For 13 crystals that contain germanium, we calculated the density and formation energy with r2SCAN+rVV10+SOC, using the unnamed plane-wave code. The results are collected in the table below.

```
crystal	structure	density (g/cm³)	formation energy (eV/atom)
InAg2Ge	P4/mmm	8.91	0.1433
Si2Ge3Sn3	P3m1	5.01	0.0942
GeSb2Te4	R3m	6.21	-0.0855
GeBi2Te4	R3m	7.20	-0.1278
GeBi2Sb2Te7	P3m1	6.93	-0.1336
GeBi2Te2S2	Imm2	6.42	-0.1350
In2GeSb2Te7	P3m1	6.43	-0.2121
MgBeGe2As4	I-4	4.52	-0.2534
In2GeTe4	R3m	6.43	-0.2842
InGe2SbS5	P3m1	4.52	-0.4063
InGe2BiS5	P3m1	5.18	-0.4145
LaCuAuGe2	I-4m2	9.42	-0.6411
Sc2GeTe4	R3m	5.40	-0.9849
```

The density and the formation energy do not appear to be related in any systematic way here.